Comparison of crystals of space group R-3 by calculated Poisson's ratio, elastic constant C33, Debye temperature and elastic constant C11

Calculations with PET-OMAD-S in UPET 0.3.1 were carried out for 10 crystals of space group R-3. The resulting Poisson's ratio, elastic constant C33, Debye temperature and elastic constant C11 are summarized in the table.

```json
[
  {"crystal": "TiZnO3", "Poisson's ratio": 0.3661, "C33 (GPa)": 243, "elastic Debye temperature (K)": 496, "C11 (GPa)": 323.7},
  {"crystal": "Mg6WSeO12", "Poisson's ratio": 0.2720, "C33 (GPa)": 226, "elastic Debye temperature (K)": 603, "C11 (GPa)": 246.4},
  {"crystal": "CdGeO3", "Poisson's ratio": 0.3540, "C33 (GPa)": 221, "elastic Debye temperature (K)": 415, "C11 (GPa)": 297.6},
  {"crystal": "Si", "Poisson's ratio": 0.2841, "C33 (GPa)": 166, "elastic Debye temperature (K)": 505, "C11 (GPa)": 157.2},
  {"crystal": "MgGeS3", "Poisson's ratio": 0.3131, "C33 (GPa)": 113, "elastic Debye temperature (K)": 385, "C11 (GPa)": 131.8},
  {"crystal": "CaMgC2O6", "Poisson's ratio": 0.2935, "C33 (GPa)": 107, "elastic Debye temperature (K)": 594, "C11 (GPa)": 200.9},
  {"crystal": "NaNbO3", "Poisson's ratio": 0.2918, "C33 (GPa)": 92, "elastic Debye temperature (K)": 427, "C11 (GPa)": 192.7},
  {"crystal": "NaSbO3", "Poisson's ratio": 0.2966, "C33 (GPa)": 85, "elastic Debye temperature (K)": 379, "C11 (GPa)": 196.8},
  {"crystal": "Li2NbSbSe6", "Poisson's ratio": 0.3062, "C33 (GPa)": 77, "elastic Debye temperature (K)": 219, "C11 (GPa)": 59.1},
  {"crystal": "Sb3Se8", "Poisson's ratio": 0.3395, "C33 (GPa)": 52, "elastic Debye temperature (K)": 180, "C11 (GPa)": 63.5}
]
```

Values of the elastic constant C11 range from 59.1 GPa for Li2NbSbSe6 to 323.7 GPa for TiZnO3. A broad positive relation between elastic constant C11 and elastic constant C33 is seen: the crystals with a higher elastic constant C11 mostly show a higher elastic constant C33. One deviation is seen for NaSbO3 compared with MgGeS3: the elastic constant C11 is higher for NaSbO3 (196.8 GPa) than for MgGeS3 (131.8 GPa), whereas the elastic constant C33 of NaSbO3 (85 GPa) is lower than that of MgGeS3 (113 GPa). Averaged over the 6 crystals that contain oxygen, the elastic constant C11 is 243.0 GPa. For the other crystals, the average is 102.9 GPa.

Calculations of this kind do not show whether all of these crystals can be made, and some of them exist only on paper.